Here we turn to 7 single layers. Their in-plane Young's modulus and electron affinity, as calculated with LAK in VASP, are listed in the table that follows.

| crystal | in-plane Young's modulus (N/m) | electron affinity (eV) |
|---|---|---|
| BSb | 95 | 4.11 |
| MgCl2 | 42 | 1.52 |
| BN | 294 | 0.99 |
| WS2 | 143 | 4.03 |
| ZnCl2 | 33 | 2.85 |
| WSe2 | 120 | 3.64 |
| PtS2 | 91 | 4.60 |

The electron affinity is largest for PtS2, where it reaches 4.60 eV, and smallest for BN, where it comes to 0.99 eV. In this table, the electron affinity and the in-plane Young's modulus show no clear relation to each other.